Below are calculated values for 10 crystals that contain scandium. The table gives the mean nearest-neighbour distance and bulk modulus, computed with PET-OMat-S+D3(BJ) in UPET.

| crystal | structure | mean nearest-neighbour distance (Å) | bulk modulus (GPa) |
|---|---|---|---|
| YScB2S6 | R-3 | 1.979 | 74 |
| Sc6AlInN8 | Pmmm | 2.173 | 204 |
| Sc9AlIn2N12 | C2/m | 2.201 | 207 |
| Sc2GaIn2N5 | R3m | 2.235 | 188 |
| YSc2InN4 | Pmm2 | 2.265 | 183 |
| Sc2Se3 | R-3m | 2.641 | 39 |
| ScBi2SbTe3S3 | Cm | 2.750 | 28 |
| ScSb3Te2Se4 | Cm | 2.812 | 37 |
| ScSb3Te2Se4 | R3m | 2.854 | 37 |
| ScSb3Te4Se2 | R3m | 2.898 | 34 |

Crystals with a higher bulk modulus mostly have a smaller mean nearest-neighbour distance. An exception to the trend: Sc9AlIn2N12 has a higher bulk modulus than YScB2S6 (207 GPa against 74 GPa), but a larger mean nearest-neighbour distance (2.201 Å against 1.979 Å). The bulk modulus ranges from 28 GPa for ScBi2SbTe3S3 to 207 GPa for Sc9AlIn2N12. Of the crystals in the table, 4 contain indium. They average 196 GPa in bulk modulus. The remaining crystals average 42 GPa.

Some of these crystals exist only on paper. The calculations do not show whether all of them can be made.